The table lists the minimum direct gaps of 9 crystals of space group Pnma, as calculated with HSE06 in VASP. All calculations were performed on structures previously relaxed with r2SCAN. It should be kept in mind that the mean atomic mass is given by the formula alone.

| crystal | mean atomic mass (u) | minimum direct gap (eV) |
|---|---|---|
| PbCl2 | 92.70 | 5.048 |
| TlPbBr3 | 130.26 | 3.604 |
| LaInO3 | 60.35 | 4.304 |
| CaGeO3 | 32.14 | 3.894 |
| Cs2O | 93.94 | 2.796 |
| MgCuP | 39.61 | 1.447 |
| Ca2Sn | 66.29 | 0.400 |
| Lu2S3 | 89.22 | 1.532 |
| Ca2Ge | 50.93 | 0.754 |

No consistent trend of the minimum direct gap with the mean atomic mass could be identified in the table. The mean atomic mass of PbCl2, 92.70 u, is close to that of Cs2O, 93.94 u. The minimum direct gap, however, is 5.048 eV for PbCl2 and 2.796 eV for Cs2O. For PbCl2 a minimum direct gap of 5.048 eV was obtained, the largest in the set, and for Ca2Sn one of 0.400 eV, the smallest.